# Table of bulk modulus, volume per atom and maximum zone-centre phonon frequency without LO shift for crystals of three elements

This table lists the bulk modulus, volume per atom and maximum zone-centre phonon frequency without LO shift of 9 crystals of three elements, which I calculated with rigid-ion Morse in LAMMPS. The mean atomic mass follows from the chemical formula alone, so it is not a computed result.

| crystal | structure | mean atomic mass (u) | bulk modulus (GPa) | volume per atom (Å³) | max. phonon at Γ, no LO shift (cm⁻¹) |
|---|---|---|---|---|---|
| CrFe3O6 | R3 | 32 | 231 | 9.587 | 852.9 |
| MgZn2O3 | P3m1 | 34 | 141 | 11.803 | 683.8 |
| ZrGe2O6 | P-31m | 37 | 266 | 10.447 | 912.7 |
| MgCo7O8 | P3m1 | 35 | 117 | 11.988 | 656.0 |
| TiSiO4 | Pmc2_1 | 23 | 23 | 19.026 | 1064.7 |
| Mg3Co5O8 | P3m1 | 31 | 117 | 12.012 | 668.2 |
| Si3GeO8 | C2 | 24 | 9 | 14.488 | 1082.6 |
| CaZn3O4 | P-43m | 38 | 124 | 13.121 | 646.2 |
| Zr2GeO6 | P-3m1 | 39 | 290 | 10.382 | 756.5 |

On the whole, a larger volume per atom goes with a lower bulk modulus in this table. Against this tendency, the bulk modulus of CaZn3O4 (124 GPa) is higher than that of MgCo7O8 (117 GPa), although CaZn3O4 has a larger volume per atom (13.121 Å³ against 11.988 Å³).